Substitution energy, distance to the site's neighbours, gap between filled and empty levels and change in volume per atom for a set of arsenic-doped crystals

We report here the substitution energy, distance to the site's neighbours, gap between filled and empty levels and change in volume per atom of 9 arsenic-doped crystals. Each value comes from an r2SCAN calculation run in the unnamed plane-wave code.

```
crystal,crystal structure,defect,substitution energy (eV),mean distance to neighbours (Å),gap between filled and empty levels (eV),change in volume (%)
Ga2InP3,Cm,"As-doped, −3.6% biaxial strain in the (11-20) plane, cell of 24 atoms",0.13,2.4702,1.12,0.545
Ga5InN6,P3m1,"As-doped, cell of 36 atoms",2.53,2.2964,1.10,4.279
MgZnSe2,P3m1,"As-doped, cell of 36 atoms",2.56,2.4920,0.00,0.092
PbTiO3,P4mm,"As-doped, cell of 40 atoms",7.42,1.9230,0.72,1.101
SiGe,P1,"As-doped, cell of 48 atoms",0.54,2.4444,0.00,-0.036
CaP,P-62m,"As-doped, cell of 72 atoms",0.02,2.4153,0.59,0.236
ZnHg3Se2S2,Pmm2,"As-doped, cell of 32 atoms",1.47,2.5040,0.00,-0.370
Mg2ZnCd2S5,Imm2,"As-doped, cell of 30 atoms",3.08,2.5994,0.46,1.033
Pb3O4,Pbam,"As-doped, cell of 28 atoms",-0.23,1.8808,0.00,-2.988
```

When the crystals are compared pairwise, the one with the larger change in volume per atom mostly has the larger gap between filled and empty levels too. An exception is found in As-doped PbTiO3 and As-doped Ga2InP3. The change in volume per atom is 1.101 % for As-doped PbTiO3 and 0.545 % for As-doped Ga2InP3, so As-doped PbTiO3 has the larger change in volume per atom, while its gap between filled and empty levels, 0.72 eV, is smaller than that of As-doped Ga2InP3, 1.12 eV. Averaged over the 3 crystals that contain zinc, the gap between filled and empty levels is 0.15 eV. For the remaining crystals the average is 0.59 eV.